The maximum atomic spin moment and density of states near the Fermi level of 6 point defects in crystals that contain molybdenum were calculated with PBE in Quantum ESPRESSO and are tabulated below.

```
crystal   crystal structure                                                defect  max. spin moment of an atom (μB)  DOS within 0.4 eV of the Fermi level (states/eV per atom)
NiMoSi         half-Heusler                                                25% Co                             0.707                                                      1.045
CoMoGe                P-62m                            Si-doped, cell of 27 atoms                             0.899                                                      0.980
RuMo                WC type                            Fe-doped, cell of 36 atoms                             1.622                                                      0.961
TaCo6Mo              P4/mmm  Co vacancy (next to 8 Co and 4 Mo), cell of 31 atoms                             0.459                                                      0.935
TiMoN2                 P3m1             N vacancy (site 2 of 4), cell of 31 atoms                             0.306                                                      0.516
Al5CuWMo             P4/mmm                            Mn-doped, cell of 32 atoms                             1.818                                                      0.225
```

Among these crystals the density of states near the Fermi level is highest for NiMoSi with 25% Co (1.045 states/eV per atom) and lowest for Mn-doped Al5CuWMo (0.225 states/eV per atom). Here maximum atomic spin moment gives no clear indication of density of states near the Fermi level.